Here we look at 8 single layers. Their mean nearest-neighbour distance, ionisation energy and electron affinity were calculated with PBE, using VASP 6.6.1, and are given in the table.

| crystal | mean nearest-neighbour distance (Å) | ionisation energy (eV) | electron affinity (eV) |
|---|---|---|---|
| GeAsSe | 2.425 | 5.65 | 3.90 |
| Y2Te2S | 2.962 | 5.69 | 4.97 |
| ZrHfTe2Se2 | 2.764 | 4.88 | 4.80 |
| ZrHf2SeS5 | 2.564 | 6.13 | 5.13 |
| Hf3TeSeS4 | 2.600 | 5.75 | 4.95 |
| Hf3SnS8 | 2.562 | 6.54 | 6.41 |
| Ga2TeSe | 2.537 | 5.31 | 3.88 |
| Hf4TeSe4S3 | 2.615 | 5.12 | 4.97 |

When we compare the electron affinity with the ionisation energy, we see that a larger electron affinity usually comes with a higher ionisation energy. ZrHfTe2Se2 and Ga2TeSe depart from this pattern. The electron affinity is larger for ZrHfTe2Se2 (4.80 eV) than for Ga2TeSe (3.88 eV), yet the ionisation energy of ZrHfTe2Se2, at 4.88 eV, is lower than the 5.31 eV found for Ga2TeSe.

Likewise, for Hf4TeSe4S3 and GeAsSe the electron affinity is larger for Hf4TeSe4S3 (4.97 eV against 3.90 eV), but the ionisation energy does not go along with it: 5.12 eV for Hf4TeSe4S3 is lower than 5.65 eV for GeAsSe. The highest ionisation energy we found belongs to Hf3SnS8, at 6.54 eV. The lowest belongs to ZrHfTe2Se2, at 4.88 eV. On average, the ionisation energy is 5.35 eV for the 5 crystals that contain tellurium and 6.11 eV for the rest.